## Computed elastic constant C13, lattice parameter a, shear modulus and longitudinal speed of sound of selected crystals of space group I-4 that contain sulfur

For 15 crystals of space group I-4 that contain sulfur, the table reports the elastic constant C13, lattice parameter a, shear modulus and longitudinal speed of sound, computed at the PET-OMat-S level in UPET.

| crystal | C13 (GPa) | a (Å) | shear modulus (GPa) | longitudinal speed of sound (km/s) |
|---|---|---|---|---|
| Na2BeSnS4 | 29.66 | 6.31 | 15 | 4.5 |
| LiIn2AgS4 | 36.43 | 5.85 | 17 | 4.0 |
| In2HgS4 | 21.80 | 5.82 | 16 | 3.1 |
| SiGeS4 | 19.30 | 5.77 | 16 | 4.1 |
| MgZnCd2S4 | 48.04 | 5.76 | 22 | 4.7 |
| BeAg2SnS4 | 49.76 | 5.75 | 21 | 4.4 |
| GaCuHg2S4 | 50.56 | 5.71 | 24 | 3.9 |
| Ga2HgS4 | 28.79 | 5.65 | 22 | 3.7 |
| LiBePS4 | 30.21 | 5.64 | 21 | 5.5 |
| Li2BeSnS4 | 36.93 | 5.59 | 21 | 5.0 |
| Li2InBS4 | 43.40 | 5.54 | 20 | 5.0 |
| HfZnCu2S4 | 65.99 | 5.42 | 21 | 4.5 |
| VZnCu2S4 | 67.57 | 5.33 | 24 | 5.1 |
| Al4SeC2S | 79.98 | 5.13 | 66 | 7.9 |
| BeSO4 | 25.61 | 4.61 | 38 | 6.0 |

Crystals with a higher shear modulus tend to have a smaller lattice parameter a, although the relation is not strict. MgZnCd2S4 and Li2InBS4 run against the tendency: with a shear modulus of 22 GPa against 20 GPa, MgZnCd2S4 has the higher shear modulus, whereas its lattice parameter a, 5.76 Å against 5.54 Å, is larger. A further exception concerns GaCuHg2S4 and HfZnCu2S4. GaCuHg2S4 has the higher shear modulus (24 GPa against 21 GPa), yet its lattice parameter a is larger (5.71 Å against 5.42 Å). Averaged over the 3 crystals that contain tin, the lattice parameter a is 5.88 Å, while the remaining crystals average 5.52 Å. Na2BeSnS4 shows the largest lattice parameter a in the set, 6.31 Å, while BeSO4 shows the smallest, 4.61 Å.